For 17 crystals that contain lead I calculated the density, minimum direct gap, formation energy and mean nearest-neighbour distance with AM05, running the calculations in SIESTA. The results are in the table that follows.

```
crystal            structure  density (g/cm³)  minimum direct gap (eV)  formation energy (eV/atom)  mean nearest-neighbour distance (Å)
BaTi2PbO6               Amm2              7.1                      2.5                      -2.841                               2.0401
Sr2HfPbO6               I4/m              7.7                      2.0                      -2.599                               2.1786
MgHfTiPbO6             F-43m              7.3                      1.9                      -2.537                               2.1245
Rb2CdPbF6             P4/mmm              4.9                      3.6                      -2.467                               2.4471
TaAlPb2O6              Fm-3m              9.9                      2.7                      -2.245                               2.1097
SnPbO3      cubic perovskite              8.9                      1.7                      -1.276                               2.2271
Rb2CdPbI6             P4/mmm              4.4                      1.4                      -1.089                               3.2448
MgPbSeS                  R3m              6.1                      1.2                      -0.926                               2.7834
MgPbTeSe                 R3m              6.6                      1.1                      -0.745                               2.9406
CdSnPb2Se4               R3m              7.4                      0.3                      -0.534                               2.9705
Pb4Te2SeS               C2/m              8.1                      0.6                      -0.498                               3.0727
Pb3Te2Se               P-3m1              8.2                      0.7                      -0.466                               3.1646
Pb5Te4S               I4/mmm              8.0                      0.5                      -0.417                               3.1250
ZnHgPbSe3               P3m1              6.6                      1.1                      -0.372                               2.6158
Pb2SeS                 P-4m2              5.8                      0.9                      -0.360                               2.8786
ZnPb3Te3Se               R3m              6.2                      1.0                      -0.236                               2.8525
ZnPbTe2                  R3m              5.9                      1.5                      -0.180                               2.7839
```

A higher formation energy usually goes with a smaller minimum direct gap here. The tendency does not hold for ZnPbTe2 and CdSnPb2Se4. The formation energy of ZnPbTe2 is -0.180 eV/atom and that of CdSnPb2Se4 is -0.534 eV/atom, but the minimum direct gap of ZnPbTe2, 1.5 eV, is larger than the 0.3 eV of CdSnPb2Se4. If I take the 5 crystals that contain oxygen, their formation energies average -2.300 eV/atom. For the rest of the table the average is -0.691 eV/atom. The formation energy ranges from -2.841 eV/atom for BaTi2PbO6 to -0.180 eV/atom for ZnPbTe2.